For 9 crystals that contain zinc, the elastic constant C12, volume per atom and elastic constant C11 were calculated with PBE+D3(BJ) using CP2K 2026.2. The results are collected in the following table.

| crystal | structure | C12 (GPa) | volume per atom (Å³) | C11 (GPa) |
|---|---|---|---|---|
| ZnSnO3 | R32 | 135.5 | 11.847 | 251.4 |
| ZnO | zinc blende | 124.2 | 12.145 | 159.8 |
| ZnAg | CsCl type | 107.0 | 15.311 | 119.7 |
| Zn2SeS | R3m | 48.7 | 21.172 | 116.7 |
| ZnHgSe2 | P3m1 | 43.1 | 26.151 | 72.6 |
| ZnCd2SeS2 | P3m1 | 42.5 | 24.486 | 82.9 |
| LiZnAs | half-Heusler | 35.8 | 16.880 | 110.6 |
| Mg4ZnSe5 | I4/m | 35.4 | 20.215 | 132.1 |
| Zn3SeS2 | I-4m2 | 34.6 | 20.616 | 121.9 |

Crystals with a larger volume per atom tend to have a lower elastic constant C11, although the relation is not strict. A counterexample is provided by Mg4ZnSe5 and ZnAg. The former has the larger volume per atom, 20.215 Å³ as opposed to 15.311 Å³, but the higher elastic constant C11, 132.1 GPa as opposed to 119.7 GPa.